Minimum direct gap, electron affinity and ionisation energy of films with (11-20) faces

For 6 films with (11-20) faces, the table gives the minimum direct gap, electron affinity and ionisation energy as calculated with WC in GPAW 26.7.0. The geometries used here were relaxed with HSE06 beforehand.

| crystal | crystal structure | film | minimum direct gap (eV) | electron affinity (eV) | ionisation energy (eV) |
|---|---|---|---|---|---|
| MgSnPbSe3(11-20) | P3m1 | 4.1 Å | 2.00 | 3.27 | 5.091 |
| AlBPN(11-20) | P3m1 | 9.5 Å | 1.63 | 3.49 | 5.064 |
| MgZn2P2(11-20) | P-3m1 | 7.8 Å | 0.87 | 3.78 | 4.647 |
| CsIBr2(11-20) | R-3m | 16.1 Å | 2.01 | 3.99 | 5.858 |
| GaSiO3(11-20) | P-31m | 9.4 Å | 3.25 | 4.07 | 7.324 |
| GaBiTeO6(11-20) | P312 | 10.4 Å | 2.32 | 4.75 | 6.950 |

GaBiTeO6(11-20) has the largest electron affinity in the table, 4.75 eV, and MgSnPbSe3(11-20) the smallest electron affinity, 3.27 eV. Crystals with a larger electron affinity mostly have a larger minimum direct gap as well. One exception is MgZn2P2(11-20) compared with MgSnPbSe3(11-20): a larger electron affinity (3.78 eV against 3.27 eV), but a smaller minimum direct gap (0.87 eV against 2.00 eV).